We compute the band gaps of 12 crystals that contain scandium with HSE03, using the unnamed code, and collect the results in the table below. We relax all crystal structures with PBEsol before these calculations. Unlike the other columns, the mean atomic mass is not a calculated result. It follows from the formula alone.

| crystal | mean atomic mass (u) | band gap (eV) |
|---|---|---|
| ScAl3O6 (R3) | 22.19 | 6.9 |
| Sc2AlN3 (P-3m1) | 26.49 | 1.1 |
| Sc4AlN5 (C2/m) | 27.68 | 1.0 |
| Sc4AlN5 (I4/m) | 27.68 | 1.1 |
| ScAlGaN3 (P3m1) | 30.61 | 3.5 |
| YScF6 (C2) | 30.98 | 8.0 |
| LuSc4N5 (I4/m) | 42.48 | 0.7 |
| LaScO3 (P3m1) | 46.37 | 4.9 |
| Sc2CuAgS4 (I-4) | 48.70 | 2.2 |
| Y2ScInN4 (C2/m) | 49.20 | 1.8 |
| Sc4AlGaAs6 (P3m1) | 60.51 | 1.4 |
| ScNiSb (half-Heusler) | 75.14 | 0.3 |

The table spans band gap values between 0.3 eV, for ScNiSb, and 8.0 eV, for YScF6. No systematic connection between band gap and mean atomic mass appears in these data. We split the table into the 6 crystals that contain nitrogen and the others. Their mean band gap is 1.5 eV and 4.0 eV, respectively.